Calculations with PBEsol in the unnamed plane-wave code were carried out for 18 crystals of space group C2 that contain oxygen. The table gives the resulting volume per atom and Young's modulus.

| crystal | volume per atom (Å³) | Young's modulus (GPa) |
|---|---|---|
| SiC3O8 | 8.634 | 203 |
| YAlSi2O7 | 10.927 | 189 |
| LaYTa2O8 | 12.800 | 179 |
| LuScSi2O7 | 11.929 | 178 |
| ScInSi2O7 | 11.754 | 177 |
| Lu4SO5 | 14.917 | 119 |
| Si3CO8 | 11.706 | 99 |
| Mg3Zn2HgO6 | 12.611 | 96 |
| Ge3CO8 | 12.276 | 75 |
| Ga3AsP2O12 | 13.249 | 60 |
| Si3GeO8 | 14.697 | 57 |
| Si2SnO6 | 14.121 | 53 |
| SiGe3O8 | 14.736 | 53 |
| Si3SnO8 | 15.563 | 41 |
| SiGe2SnO8 | 15.313 | 40 |
| Sn2CO6 | 11.942 | 38 |
| Ge3SnO8 | 15.361 | 36 |
| Hf2SnO6 | 23.207 | 14 |

At the two ends of the range in volume per atom are SiC3O8, with 8.634 Å³, and Hf2SnO6, with 23.207 Å³. In general, the volume per atom is smaller where the Young's modulus is higher, with some exceptions. Not every pair follows the trend, however. Lu4SO5 has a higher Young's modulus than Sn2CO6, with 119 GPa compared with 38 GPa, but its volume per atom of 14.917 Å³ is larger than the 11.942 Å³ of Sn2CO6. Among the crystals in the table, 6 contain tin. Their mean volume per atom is 15.918 Å³, while that of the rest is 12.520 Å³.